**Results for crystals of space group R3m: transverse speed of sound and elastic constant C33**

Here we collect transverse speed of sound and elastic constant C33 of 15 crystals of space group R3m, each value calculated with PET-OMat-S using UPET.

```json
[
  {"crystal": "Al2Cu2Ag", "transverse speed of sound (km/s)": 2.15, "C33 (GPa)": 212.96},
  {"crystal": "NaTiIN", "transverse speed of sound (km/s)": 2.57, "C33 (GPa)": 80.72},
  {"crystal": "Zn2TeSe", "transverse speed of sound (km/s)": 2.09, "C33 (GPa)": 90.16},
  {"crystal": "ZnGeAsP", "transverse speed of sound (km/s)": 2.25, "C33 (GPa)": 111.14},
  {"crystal": "Ta2Si3C5", "transverse speed of sound (km/s)": 3.81, "C33 (GPa)": 441.32},
  {"crystal": "CrCdTeSe", "transverse speed of sound (km/s)": 1.31, "C33 (GPa)": 53.10},
  {"crystal": "Ga5As4N", "transverse speed of sound (km/s)": 2.47, "C33 (GPa)": 147.44},
  {"crystal": "Mg7Te5Se2", "transverse speed of sound (km/s)": 1.86, "C33 (GPa)": 64.27},
  {"crystal": "Y5Ga2N7", "transverse speed of sound (km/s)": 2.67, "C33 (GPa)": 215.39},
  {"crystal": "Ga3In4As7", "transverse speed of sound (km/s)": 2.32, "C33 (GPa)": 104.50},
  {"crystal": "AlGaIn3N5", "transverse speed of sound (km/s)": 3.33, "C33 (GPa)": 295.06},
  {"crystal": "GaIn6As6P", "transverse speed of sound (km/s)": 2.28, "C33 (GPa)": 101.60},
  {"crystal": "Be5Hg2TeS6", "transverse speed of sound (km/s)": 2.60, "C33 (GPa)": 164.80},
  {"crystal": "TiNbWC2", "transverse speed of sound (km/s)": 3.68, "C33 (GPa)": 401.46},
  {"crystal": "HfVCN", "transverse speed of sound (km/s)": 3.82, "C33 (GPa)": 438.15}
]
```

The elastic constant C33 and the transverse speed of sound tend to rise together here: a higher elastic constant C33 usually comes with a higher transverse speed of sound. Al2Cu2Ag and NaTiIN do not fit the tendency. With the higher elastic constant C33 (212.96 GPa against 80.72 GPa), Al2Cu2Ag still has the lower transverse speed of sound (2.15 km/s against 2.57 km/s). Averaged over the 3 crystals that contain carbon, the transverse speed of sound is 3.77 km/s, against 2.33 km/s for the rest.